Electron affinity, ionisation energy and band gap for films with (010) faces that contain phosphorus

The data set covers 12 films with (010) faces that contain phosphorus. For each crystal it gives electron affinity, ionisation energy and band gap, calculated with HSE06@PBE using GPAW. The crystal structures were relaxed with PBE before these calculations.

| crystal | crystal structure | film | electron affinity (eV) | ionisation energy (eV) | band gap (eV) |
|---|---|---|---|---|---|
| Ga3In2P5(010) | Cm | 6.0 Å | 4.51 | 5.8 | 1.244 |
| Al6SbAs4P(010) | Cm | 18.4 Å | 4.09 | 5.6 | 1.464 |
| Al3As2P(010) | Imm2 | 12.0 Å | 4.08 | 5.8 | 1.754 |
| AlGa2P3(010) | – | 12 Å, P at the surface | 4.08 | 6.0 | 1.872 |
| Al2InAsP2(010) | – | 12 Å, As at the surface | 4.04 | 5.7 | 1.672 |
| AlGa5P6(010) | Cm | 11.7 Å | 4.00 | 5.8 | 1.845 |
| Al2InSbP2(010) | – | 12 Å, Sb at the surface | 3.91 | 4.8 | 0.881 |
| Al3GaAs3P(010) | Cm | 8.0 Å | 3.90 | 5.8 | 1.859 |
| GaAlP2(010) | Pmc2_1 | 13.4 Å | 3.82 | 5.9 | 2.114 |
| Ga3As2P(010) | Imm2 | 18.0 Å | 3.76 | 5.3 | 1.584 |
| AlGa2P2N(010) | – | 7 Å, P at the surface | 3.50 | 6.0 | 2.547 |
| Al4As3P(010) | Cm | 4.0 Å | 3.44 | 6.2 | 2.729 |

The band gap ranges from 0.881 eV for Al2InSbP2(010) to 2.729 eV for Al4As3P(010). Where the band gap is larger, the ionisation energy is usually higher too. Al2InAsP2(010) and Ga3In2P5(010) are one exception to this. The band gap of Al2InAsP2(010) is larger (1.672 eV against 1.244 eV). Its ionisation energy is lower (5.7 eV against 5.8 eV).